Niobium vacancies in crystals that contain oxygen compared by maximum shift of a host atom, maximum atomic spin moment and outward shift of the neighbours

For 6 niobium vacancies in crystals that contain oxygen, maximum shift of a host atom, maximum atomic spin moment and outward shift of the neighbours were calculated with r2SCAN in VASP and are tabulated below.

```
crystal    crystal structure                                      defect  max. shift of a host atom (Å)  max. spin moment of an atom (μB)  mean outward shift of neighbours (Å)
K2TaNbO6               Fm-3m                Nb vacancy, cell of 39 atoms                           0.11                              0.53                                 0.106
TaNb2VO8                Cmm2  Nb vacancy (site 2 of 2), cell of 23 atoms                           0.40                              1.18                                 0.210
Li2TaNbO6                 R3                Nb vacancy, cell of 39 atoms                           0.66                              0.92                                 0.249
KNbO3                   Amm2                Nb vacancy, cell of 29 atoms                           1.55                              0.33                                −0.235
YNbO4                   P2_1                Nb vacancy, cell of 23 atoms                           1.61                              0.56                                 0.466
RbNbO3                  Amm2                Nb vacancy, cell of 29 atoms                           1.69                              0.34                                −0.227
```

A larger outward shift of the neighbours tends to go with a larger maximum atomic spin moment. An exception is the Nb vacancy in YNbO4: its outward shift of the neighbours is larger than that of the Nb vacancy in TaNb2VO8 (0.466 Å against 0.210 Å), yet its maximum atomic spin moment is smaller (0.56 μB against 1.18 μB).